Using LDA in SIESTA 5.4.2, we calculated the density and volume per atom of 12 crystals of space group R-3m, and the results are collected in the table below. The figure for mean atomic mass is no product of the calculations: the formula fixes it.

| crystal | mean atomic mass (u) | density (g/cm³) | volume per atom (Å³) |
|---|---|---|---|
| HgPbS2 | 118.0 | 8.8 | 22.343 |
| Pb4Sb2Te2S5 | 114.4 | 7.2 | 26.430 |
| ZnCdSe2 | 83.9 | 7.0 | 19.894 |
| InTlS2 | 95.8 | 6.9 | 23.040 |
| Ga2GeTe4 | 103.2 | 6.6 | 26.084 |
| GaAlSb2 | 85.1 | 6.1 | 23.124 |
| GeSnSe2 | 87.3 | 6.0 | 24.061 |
| MgPbS2 | 73.9 | 5.8 | 21.198 |
| TiGe | 60.2 | 5.6 | 17.811 |
| Al2HgSe2 | 82.5 | 5.3 | 25.870 |
| MgGa2Se4 | 68.5 | 4.8 | 23.540 |
| Al4Ni | 33.3 | 3.9 | 14.152 |

As a loose trend, the density is higher in those crystals whose mean atomic mass is higher. The trend is not without exceptions. The mean atomic mass of Ga2GeTe4 is higher than that of ZnCdSe2, 103.2 u compared with 83.9 u, but the density of Ga2GeTe4 is lower: 6.6 g/cm³ against 7.0 g/cm³. One might expect the crystal with heavier atoms to be denser, but Ga2GeTe4 is less dense than ZnCdSe2. Its atoms occupy 26.084 Å³ each, against 19.894 Å³, and since density is mass per volume, that difference decides the matter.